**Electron affinity, ionisation energy and minimum direct gap of films that contain gallium**

The table below lists electron affinity, ionisation energy and minimum direct gap for 11 films that contain gallium, calculated with rSCAN in VASP 6.6.1. Before these calculations, all structures were relaxed with r2SCAN.

<table>
<tr><th>crystal</th><th>crystal structure</th><th>film</th><th>electron affinity (eV)</th><th>ionisation energy (eV)</th><th>minimum direct gap (eV)</th></tr>
<tr><td>GaSb(110)</td><td>zinc blende</td><td>13.0 Å</td><td>4.1</td><td>4.7</td><td>0.931</td></tr>
<tr><td>Al2Ga3Sb4As(100)</td><td>Imm2</td><td>8.6 Å</td><td>4.2</td><td>5.0</td><td>0.732</td></tr>
<tr><td>Al2GaInSb4(010)</td><td>Cm</td><td>11.0 Å</td><td>4.1</td><td>5.0</td><td>0.935</td></tr>
<tr><td>Al2GaSb2As(010)</td><td>Imm2</td><td>6.4 Å</td><td>4.9</td><td>5.2</td><td>0.641</td></tr>
<tr><td>Al4GaSb2As3(11-20)</td><td>R3m</td><td>8.3 Å</td><td>4.2</td><td>5.3</td><td>1.527</td></tr>
<tr><td>AlGaInAs3(11-20)</td><td>P3m1</td><td>8.2 Å</td><td>4.0</td><td>5.4</td><td>1.613</td></tr>
<tr><td>Ga5As3P2(100)</td><td>Imm2</td><td>7.9 Å</td><td>4.0</td><td>5.4</td><td>1.375</td></tr>
<tr><td>GaInP2(11-20)</td><td>R3m</td><td>6.0 Å</td><td>4.8</td><td>5.6</td><td>0.947</td></tr>
<tr><td>GaB2N3(100)</td><td>Imm2</td><td>8.2 Å</td><td>3.5</td><td>6.1</td><td>2.832</td></tr>
<tr><td>GaAlN2(11-20)</td><td>P3m1</td><td>6.3 Å</td><td>3.5</td><td>6.1</td><td>2.629</td></tr>
<tr><td>Ga2O3(0001)</td><td>R-3c</td><td>9.0 Å</td><td>3.6</td><td>7.1</td><td>3.526</td></tr>
</table>

- Of all entries, Ga2O3(0001) shows the highest ionisation energy (7.1 eV) and GaSb(110) the lowest (4.7 eV).
- In most pairs of crystals, the one with the larger minimum direct gap also has the higher ionisation energy.
- The tendency does not hold for GaSb(110) and Al2GaSb2As(010). Although GaSb(110) has the larger minimum direct gap, 0.931 eV compared with 0.641 eV, its ionisation energy of 4.7 eV is lower than the 5.2 eV of Al2GaSb2As(010).
- The 5 crystals that contain antimony have a mean ionisation energy of 5.0 eV, the others one of 6.0 eV.